## Calculated net spin moments per atom for crystals of three elements

The table lists the net spin moments per atom of 9 crystals of three elements, as calculated with WC in GPAW. Structures relaxed beforehand with PBEsol were used. The mean atomic mass column follows directly from the formula, not from the calculations.

```
crystal    structure  mean atomic mass (u)  net moment per atom (μB)
MgMnTe2           Cm                    84                     0.000
MgMnTe2        P-3m1                    84                     1.222
Fe9Ni2Pt      P4/mmm                    68                     2.069
Ta2Co12P7        P-6                    61                     0.112
MnCdS2           R3m                    58                     1.250
K2ReCl6        Fm-3m                    53                     0.333
AlCoCu          Fmmm                    50                     0.367
Na2ReCl6       Fm-3m                    49                     0.333
Mn2SiO4       spinel                    29                     1.381
```

For these crystals, the mean atomic mass shows no clear dependence on the net spin moment per atom. The net spin moment per atom ranges from 0.000 μB for MgMnTe2 (Cm) to 2.069 μB for Fe9Ni2Pt.